Here are 15 films with (11-20) faces, each with its minimum direct gap and ionisation energy. The numbers come from calculations with HSE06@PBE, run in GPAW. A separate method, PBEsol, was used to relax the structures first.

| crystal | crystal structure | film | minimum direct gap (eV) | ionisation energy (eV) |
|---|---|---|---|---|
| MgZnSe2(11-20) | P3m1 | 8.2 Å | 3.38 | 6.702 |
| Ca2SbBr(11-20) | P-6m2 | 5.3 Å | 2.22 | 4.571 |
| LaLuY2O6(11-20) | P3m1 | 3.7 Å | 4.42 | 5.786 |
| GaBN2(11-20) | R3m | 8.6 Å | 3.38 | 6.113 |
| AgHF2(11-20) | R-3m | 3.7 Å | 4.52 | 8.001 |
| NaAgBrCl(11-20) | R3m | 8.1 Å | 3.76 | 6.633 |
| LiNbO3(11-20) | R-3 | 10.4 Å | 5.74 | 8.275 |
| CaPbS2(11-20) | R-3m | 8.1 Å | 2.55 | 4.839 |
| Zn2TeS(11-20) | P3m1 | 8.1 Å | 2.85 | 5.983 |
| CdPbSe2(11-20) | R-3m | 8.3 Å | 2.08 | 5.213 |
| Pb2SeS(11-20) | P3m1 | 7.6 Å | 2.29 | 5.013 |
| AlInP2(11-20) | P3m1 | 18.0 Å | 2.31 | 5.665 |
| HfSiC2(11-20) | R3m | 9.8 Å | 1.76 | 4.141 |
| GaAlP2(11-20) | P3m1 | 9.6 Å | 2.66 | 6.087 |
| GaAs(11-20) | wurtzite | 6.0 Å | 1.96 | 5.677 |

There is a clear tendency here. The ionisation energy is usually higher when the minimum direct gap is larger. The tendency does not hold for CaPbS2(11-20) and GaAs(11-20). Of the two, CaPbS2(11-20) has the larger minimum direct gap, at 2.55 eV compared with 1.96 eV. But its ionisation energy of 4.839 eV is lower than the 5.677 eV of GaAs(11-20). At the top of the minimum direct gap scale sits LiNbO3(11-20), with 5.74 eV. At the bottom sits HfSiC2(11-20), with 1.76 eV.